Crystals with the rock-salt structure: shear modulus and longitudinal speed of sound

Below are shear modulus and longitudinal speed of sound of 10 crystals with the rock-salt structure. All values were calculated with PBE+D3(BJ) using CP2K 2026.2.

| crystal | shear modulus (GPa) | longitudinal speed of sound (km/s) |
|---|---|---|
| LiCl | 28.2 | 5.86 |
| SnAs | 39.1 | 4.26 |
| CdO | 47.3 | 4.97 |
| CdSe | 32.4 | 4.01 |
| ZnO | 66.8 | 6.24 |
| SnP | 44.5 | 4.90 |
| CdS | 37.7 | 4.65 |
| BaO | 42.4 | 4.69 |
| KCl | 10.1 | 4.01 |
| AlP | 55.9 | 7.76 |

ZnO has the highest shear modulus in the table, 66.8 GPa, and KCl the lowest, 10.1 GPa. As a rule, the entries with higher longitudinal speeds of sound also show higher shear moduli. Counterexample: LiCl, longitudinal speed of sound 5.86 km/s, shear modulus 28.2 GPa, against SnAs, longitudinal speed of sound 4.26 km/s, shear modulus 39.1 GPa. The longitudinal speed of sound is higher for LiCl, the shear modulus lower. Shear modulus down the group, one element varied: CdO 47.3 GPa, CdS 37.7 GPa, CdSe 32.4 GPa. Each step is a decrease. For the remaining entries the mean shear modulus is 35.4 GPa, against 52.2 GPa for the 3 that contain oxygen.